### Table: Fermi velocities of crystals of two elements

For 19 crystals of two elements, the table lists Fermi velocities. These are calculated values, obtained with PW91 in FLEUR. These calculations start from structures relaxed earlier with PBEsol. I worked out the mean atomic mass from each formula, so it isn't a product of the calculations.

```
crystal    structure  mean atomic mass (u)  mean Fermi velocity (×10⁵ m/s)
TaAl          P4/mmm                   104                             5.4
Si3C             R3m                    24                             8.0
TiRh       CsCl type                    75                             3.5
NiSi2       fluorite                    38                             6.7
HfN      zinc blende                    96                             7.4
HgTe       rock salt                   164                             8.5
ScNi       CsCl type                    52                             6.0
AlRu            P3m1                    64                             3.7
NiSi       NiAs type                    43                             7.2
Ti2W          I4/mmm                    93                             2.8
LiZn           Fd-3m                    36                            10.1
TiSi2       fluorite                    35                             3.5
EuZn3          Fm-3m                    87                             2.8
NaSn2         I4/mmm                    87                             8.3
In3Ge          Fm-3m                   104                            12.1
NiRu       CsCl type                    80                             4.4
NiCu            R-3m                    61                             3.5
LiAl           Fd-3m                    17                             5.5
TaRe2         I4/mmm                   184                             6.4
```

The mean Fermi velocity is 3.3 ×10⁵ m/s for the 3 crystals that contain titanium and 6.6 ×10⁵ m/s for all the others. There is no obvious link between the mean atomic mass and the Fermi velocity here.